**Crystals that contain tellurium compared by mean nearest-neighbour distance, formation energy and density**

Values for mean nearest-neighbour distance, formation energy and density of 13 crystals that contain tellurium come from r2SCAN calculations run in the unnamed code. The mean atomic mass column is taken from the formula, not calculated.

| crystal | structure | mean nearest-neighbour distance (Å) | mean atomic mass (u) | formation energy (eV/atom) | density (g/cm³) |
|---|---|---|---|---|---|
| LuTe2 | P4/nmm | 3.1080 | 143 | -1.156 | 8.4 |
| Cd3HgTe3S | R3m | 2.6724 | 119 | -0.498 | 6.1 |
| TiTe | NiAs type | 2.7924 | 88 | -0.691 | 6.8 |
| Cd4TeS3 | P-43m | 2.5969 | 84 | -0.729 | 5.1 |
| In2SnTe | I-42d | 2.8370 | 119 | -0.236 | 5.4 |
| Ag2SnTe3 | Cmc2_1 | 2.7676 | 120 | -0.155 | 5.9 |
| Hg4Te3Se | P-43m | 2.7619 | 158 | -0.204 | 7.7 |
| NaLi2TlTe3 | P4/mmm | 2.9745 | 89 | -0.617 | 4.6 |
| PdPt3Te8 | R-3 | 2.7340 | 143 | -0.277 | 9.7 |
| Hg6Te3Se2S | P3m1 | 2.7044 | 148 | -0.192 | 7.7 |
| Sc2GeTe3Se | Imm2 | 2.7615 | 89 | -1.023 | 5.3 |
| Ga2In2Te5S | Cm | 2.6020 | 104 | -0.453 | 5.2 |
| ZnCu2GeTe3Se | P1 | 2.4797 | 91 | -0.272 | 5.9 |

LuTe2 tops the table in mean nearest-neighbour distance with 3.1080 Å, while ZnCu2GeTe3Se sits at the bottom with 2.4797 Å. Here the mean atomic mass and the mean nearest-neighbour distance look unrelated.